Calculated densities of states near the Fermi level of crystals that contain tungsten

We consider here 6 crystals that contain tungsten, whose densities of states near the Fermi level were computed with vdW-DF in SIESTA 5.4.2 and are listed in the table that follows. All structures had been relaxed beforehand at the r2SCAN level. The mean atomic mass depends only on the formula and is therefore not a calculated quantity.

| crystal | structure | DOS within 0.2 eV of the Fermi level (states/eV per atom) | mean atomic mass (u) |
|---|---|---|---|
| WP2 | C2/m | 0.298 | 81.9 |
| VW2Si6 | Immm | 0.301 | 65.2 |
| AgW2 | Cmmm | 0.468 | 158.5 |
| Ta3WMo2 | P4/mmm | 0.679 | 153.1 |
| RuWN | P4/nmm | 0.714 | 99.6 |
| Ta3AgPtW3 | Pmmm | 0.823 | 174.7 |

In most cases, the crystal with the higher mean atomic mass of a given pair is also the one with the higher density of states near the Fermi level. Compare AgW2 with RuWN. With 158.5 u against 99.6 u, AgW2 has a higher mean atomic mass, yet its density of states near the Fermi level of 0.468 states/eV per atom is lower than the 0.714 states/eV per atom of RuWN. The density of states near the Fermi level is highest for Ta3AgPtW3, with 0.823 states/eV per atom, and lowest for WP2, with 0.298 states/eV per atom.